Computed with MACE-MPA-0 (MACE): maximum zone-centre phonon frequency without LO shift, minimum optical phonon frequency and formation energy for 12 crystals of four elements.

| crystal | max. phonon at Γ, no LO shift (cm⁻¹) | min. optical phonon at Γ (cm⁻¹) | formation energy (eV/atom) |
|---|---|---|---|
| Mn2PbTe2Se (Imm2) | 186.8 | 12.35 | -0.24 |
| AlGaIn4As6 (Cm) | 314.0 | 44.56 | -0.28 |
| TiAlCoNi (P4mm) | 357.9 | 165.18 | -0.54 |
| Al10Co3PtRh (Pm) | 388.5 | 73.73 | -0.53 |
| HfCoNi2Si4 (Pm) | 410.1 | 65.05 | -0.47 |
| InAg5BiO6 (P312) | 448.5 | 29.48 | -0.75 |
| NaRu2BiO6 (R3) | 550.7 | 106.56 | -1.24 |
| KScPb2O6 (Amm2) | 594.5 | -58.56 | -1.59 |
| TiTa2CN2 (Pm) | 601.0 | 96.61 | -0.84 |
| Sc2AlInO6 (Cm) | 679.0 | -106.15 | -2.97 |
| Mg2CuCl2O2 (I4/mmm) | 760.3 | -125.85 | -1.54 |
| Si2GeSnO8 (C2) | 1042.1 | 57.92 | -2.30 |

Crystals with a higher formation energy mostly have a lower maximum zone-centre phonon frequency without LO shift. HfCoNi2Si4 breaks the pattern relative to TiAlCoNi, with a higher formation energy (-0.47 eV/atom vs -0.54 eV/atom) but a higher maximum zone-centre phonon frequency without LO shift (410.1 cm⁻¹ vs 357.9 cm⁻¹). Any negative phonon frequency in the table is really an imaginary frequency, so this form of the structure is not stable. These results say nothing about whether each crystal can be synthesised, and a few of them exist only on paper.